Crystals that contain indium: bulk modulus and volume per atom

Values of bulk modulus and volume per atom for 9 crystals that contain indium are given below. They were calculated with VASP at the PBE level. Mean atomic masses are given from the formula and are not calculation results. The calculated volumes are from PBE. They are usually slightly larger than measured, so the densities are slightly low.

| crystal | bulk modulus (GPa) | mean atomic mass (u) | volume per atom (Å³) |
|---|---|---|---|
| YSc2InN4 (I-4m2) | 175 | 43.7 | 12.775 |
| YInN2 (P-4m2) | 113 | 57.9 | 17.224 |
| Al2GaInAsP3 (Pmm2) | 71 | 50.8 | 22.802 |
| InSb (P4/mmm) | 45 | 118.3 | 28.141 |
| In4SbAsP2 (Amm2) | 49 | 89.7 | 29.620 |
| InAu (P4/mmm) | 70 | 155.9 | 21.307 |
| In4AsP3 (P-43m) | 57 | 78.4 | 27.202 |
| GaInAsN (P3m1) | 68 | 68.4 | 19.707 |
| In4SbAsP2 (Pm) | 49 | 89.7 | 29.666 |

Of all crystals listed, In4SbAsP2 (Pm) has the largest volume per atom (29.666 Å³) and YSc2InN4 the smallest (12.775 Å³). Crystals with a higher bulk modulus mostly have a smaller volume per atom. Compare Al2GaInAsP3 with GaInAsN. The bulk modulus is 71 GPa for Al2GaInAsP3 and 68 GPa for GaInAsN. The volume per atom is 22.802 Å³ for Al2GaInAsP3 and 19.707 Å³ for GaInAsN, so Al2GaInAsP3 has the larger volume per atom despite its higher bulk modulus. Splitting the table, the 3 crystals that contain nitrogen average 16.569 Å³ in volume per atom. The others average 26.456 Å³.